## Computed density of states near the Fermi level, mean nearest-neighbour distance and formation energy, crystals that contain germanium

The table lists density of states near the Fermi level, mean nearest-neighbour distance and formation energy for 11 crystals that contain germanium, calculated with OFR2 in VASP.

```
crystal,structure,DOS within 0.2 eV of the Fermi level (states/eV per atom),mean nearest-neighbour distance (Å),formation energy (eV/atom)
WMoSi2Ge2,Amm2,0.12,2.62,-0.173
NbGe2,P6_222,0.40,2.66,-0.345
TaWSi2Ge2,Amm2,0.25,2.67,-0.164
Zr3Ti3SiGe2,P-62m,0.60,2.67,-0.822
BaAuSi2Ge,I4mm,0.24,2.71,-0.418
BaAl2AuGe,I4mm,0.30,2.74,-0.606
PdPtSiGe,Pmn2_1,0.25,2.45,-0.543
NiPtSiGe,Pmn2_1,0.29,2.37,-0.476
BaIn2AuGe,I4mm,0.32,2.83,-0.577
Ti3Ta3SiGe2,P-62m,0.80,2.58,-0.538
NbGe2,I4/mmm,0.31,2.76,-0.268
```

The mean nearest-neighbour distance ranges from 2.37 Å for NiPtSiGe to 2.83 Å for BaIn2AuGe. Across these entries the density of states near the Fermi level and the mean nearest-neighbour distance vary without a clear pattern between them.